Using PET-OMAD-S in UPET 0.3.1, we calculated the volume per atom and density of 8 crystals that contain magnesium, and the results are listed below. Mean atomic mass needs no calculation of the crystal. It is fixed by the formula.

| crystal | structure | mean atomic mass (u) | volume per atom (Å³) | density (g/cm³) |
|---|---|---|---|---|
| MgSn2PbTe4 | Imma | 122 | 30.54 | 6.656 |
| MgCd3O4 | P3m1 | 53 | 15.13 | 5.837 |
| Mg3Hg | Cu3Au type | 68 | 20.75 | 5.473 |
| MgSnO2 | P2_1/m | 44 | 16.05 | 4.527 |
| MgCdSe2 | P3m1 | 74 | 27.17 | 4.502 |
| Mg2SiGeO6 | R3 | 25 | 9.31 | 4.374 |
| Mg3HgSeS3 | P3m1 | 56 | 24.07 | 3.868 |
| CaMg2S3 | P-3m1 | 31 | 18.93 | 2.702 |

Crystals with a larger volume per atom tend to have a higher mean atomic mass as well, though there are exceptions. Exceptions exist. For CaMg2S3, the volume per atom is 18.93 Å³ and the mean atomic mass 31 u, for MgCd3O4 they are 15.13 Å³ and 53 u, so the volume per atom of CaMg2S3 is larger while its mean atomic mass is lower. Of all entries, MgSn2PbTe4 has the largest volume per atom at 30.54 Å³, and Mg2SiGeO6 has the smallest volume per atom at 9.31 Å³. The 3 crystals that contain oxygen have a mean volume per atom of 13.50 Å³. The rest average 24.29 Å³.